The table lists 14 point defects in crystals that contain silicon with their distance to the site's neighbours and density of states near the Fermi level. All values were calculated with r2SCAN in the unnamed code.

```
crystal     crystal structure                      defect  mean distance to neighbours (Å)  DOS within 0.4 eV of the Fermi level (states/eV per atom)
SiGeSn2                  P3m1  In-doped, cell of 32 atoms                             2.61                                                        0.1
Si7Ge4C                    Cm                      25% Ga                             2.39                                                        0.1
Pd2Si                   P-62m  Sb-doped, cell of 27 atoms                             2.73                                                        0.2
ZrReSi                  P-62m  Hf-doped, cell of 27 atoms                             2.86                                                        0.2
Co2PdPtSi4                 Pm  Zn-doped, cell of 32 atoms                             2.58                                                        0.3
CoSi2                fluorite  Ag-doped, cell of 24 atoms                             2.51                                                        0.3
HfSi                     Pnma                    6.25% Nb                             2.72                                                        0.3
WSiC2                    P3m1                    8.33% Sc                             2.15                                                        0.3
TiSiGe                   F222  Sn-doped, cell of 36 atoms                             2.82                                                        0.4
NiSi                    P2_13  Sb-doped, cell of 32 atoms                             2.57                                                        0.4
ZrTiSi2                P2_1/m                    12.5% Al                             2.70                                                        0.4
TiTaSi4                  Amm2  Ge-doped, cell of 30 atoms                             2.65                                                        0.4
HfTi7Si8                   Pm                    12.5% Al                             2.64                                                        0.4
Ta2Si                  I4/mcm                    12.5% As                             2.64                                                        0.6
```

For these crystals, the distance to the site's neighbours and the density of states near the Fermi level do not seem to be related. Hf-doped ZrReSi has the largest distance to the site's neighbours in the table, 2.86 Å. WSiC2 with 8.33% Sc has the smallest, 2.15 Å.